**Poisson's ratio and maximum zone-centre phonon frequency without LO shift across crystals of space group Amm2**

We now look at 17 crystals of space group Amm2. Their Poisson's ratio and maximum zone-centre phonon frequency without LO shift, as given below, come from SevenNet-0 calculations carried out in SevenNet.

| crystal | Poisson's ratio | max. phonon at Γ, no LO shift (cm⁻¹) |
|---|---|---|
| Li2NbVO6 | 0.37 | 895 |
| Li2TaNbO6 | 0.36 | 863 |
| KZr2AlO6 | 0.33 | 830 |
| Sr2NbBiO6 | 0.38 | 800 |
| VMnAlB2 | 0.37 | 776 |
| CaZr2PbO6 | 0.30 | 742 |
| Li8TiGeO8 | 0.28 | 740 |
| KHf2BiO6 | 0.30 | 731 |
| FeCoB2 | 0.35 | 687 |
| K2CuAuO4 | 0.32 | 587 |
| Ta2VN3 | 0.32 | 545 |
| SrCaTa2O6 | 0.32 | 448 |
| Si3Ge4Pb | 0.41 | 340 |
| Zr3HfS8 | 0.42 | 317 |
| In4SbP3 | 0.33 | 284 |
| Ga3InSbAs3 | 0.32 | 211 |
| CoIr3Ru2 | 0.41 | 195 |

Among these crystals, Li2NbVO6 has the highest maximum zone-centre phonon frequency without LO shift, at 895 cm⁻¹, and CoIr3Ru2 the lowest maximum zone-centre phonon frequency without LO shift, at 195 cm⁻¹. If we compare the Poisson's ratio with the maximum zone-centre phonon frequency without LO shift, no consistent pattern appears for these crystals. Averaged over the 3 crystals that contain niobium, the maximum zone-centre phonon frequency without LO shift is 853 cm⁻¹, compared with 531 cm⁻¹ for the remaining crystals. Whether every one of these crystals can be made is not something these calculations can answer. Some exist only as calculated structures.